### Computed formation energy, density of states near the Fermi level and density of crystals of two elements

Here we have 9 crystals of two elements, and the table gives their formation energy, density of states near the Fermi level and density as we calculate them with PBEsol in GPAW.

```json
[
  {"crystal": "Al3Ru", "structure": "P4/mmm", "formation energy (eV/atom)": -0.31, "DOS within 0.2 eV of the Fermi level (states/eV per atom)": 0.30, "density (g/cm³)": 5.37},
  {"crystal": "AsO2", "structure": "P4_2/mnm", "formation energy (eV/atom)": -0.93, "DOS within 0.2 eV of the Fermi level (states/eV per atom)": 0.32, "density (g/cm³)": 5.40},
  {"crystal": "Ni3Se2", "structure": "R32", "formation energy (eV/atom)": -0.30, "DOS within 0.2 eV of the Fermi level (states/eV per atom)": 0.41, "density (g/cm³)": 7.64},
  {"crystal": "AlPt3", "structure": "I4/mcm", "formation energy (eV/atom)": -0.70, "DOS within 0.2 eV of the Fermi level (states/eV per atom)": 0.50, "density (g/cm³)": 17.42},
  {"crystal": "SrSi2", "structure": "P6/mmm", "formation energy (eV/atom)": -0.37, "DOS within 0.2 eV of the Fermi level (states/eV per atom)": 0.58, "density (g/cm³)": 3.58},
  {"crystal": "MnB", "structure": "Pnma", "formation energy (eV/atom)": -0.52, "DOS within 0.2 eV of the Fermi level (states/eV per atom)": 0.62, "density (g/cm³)": 6.70},
  {"crystal": "Fe3Sn", "structure": "P6_3/mmc", "formation energy (eV/atom)": 0.01, "DOS within 0.2 eV of the Fermi level (states/eV per atom)": 0.66, "density (g/cm³)": 8.97},
  {"crystal": "SrLi2", "structure": "cubic Laves", "formation energy (eV/atom)": 0.00, "DOS within 0.2 eV of the Fermi level (states/eV per atom)": 0.99, "density (g/cm³)": 1.78},
  {"crystal": "VMn", "structure": "WC type", "formation energy (eV/atom)": 0.20, "DOS within 0.2 eV of the Fermi level (states/eV per atom)": 1.69, "density (g/cm³)": 7.31}
]
```

Knowing the formation energy of a crystal here tells us little about its density. The density runs from 1.78 g/cm³ for SrLi2 up to 17.42 g/cm³ for AlPt3.